Below are 11 films that contain magnesium. For each, electron affinity, minimum direct gap and ionisation energy were calculated with HSE06, using VASP. The crystal structures were relaxed beforehand with PBEsol, a different method.

```
crystal         crystal structure                     film  electron affinity (eV)  minimum direct gap (eV)  ionisation energy (eV)
KLi3Mg4N4(101)                  –   12 Å, K at the surface                    1.39                    0.435                     1.8
CaMgSi(010)                  Pnma                    8.8 Å                    2.76                    0.736                     3.4
Mg5TeS4(100)                I-4m2                    4.1 Å                    2.93                    2.020                     5.0
Mg4SiGe(11-20)               R-3m                    9.0 Å                    3.09                    0.943                     4.0
Mg3ClF5(110)                    –  10 Å, Cl at the surface                    3.16                    4.213                     7.4
Mg4TeSe3(010)                  Cm                   10.7 Å                    3.16                    3.351                     6.5
MgZnSe2(11-20)               P3m1                    8.2 Å                    3.22                    3.470                     6.7
MgCdTe2(11-20)                R3m                    6.9 Å                    3.31                    2.712                     6.0
MgS2(11-20)                  R-3m                    3.9 Å                    3.46                    3.072                     6.3
Mg3Te2S(11-20)              P-3m1                   10.0 Å                    3.91                    1.198                     5.1
MgGeAs2(110)                I-42d                    8.4 Å                    4.13                    1.554                     5.6
```

- Mg3ClF5(110) has the largest minimum direct gap in the table, 4.213 eV. The smallest minimum direct gap belongs to KLi3Mg4N4(101), with 0.435 eV.
- Crystals with a larger minimum direct gap mostly have a higher ionisation energy as well.
- Mg5TeS4(100) and Mg3Te2S(11-20) break the trend. The minimum direct gap is larger for Mg5TeS4(100) (2.020 eV) than for Mg3Te2S(11-20) (1.198 eV). The ionisation energy is lower for Mg5TeS4(100) (5.0 eV) than for Mg3Te2S(11-20) (5.1 eV).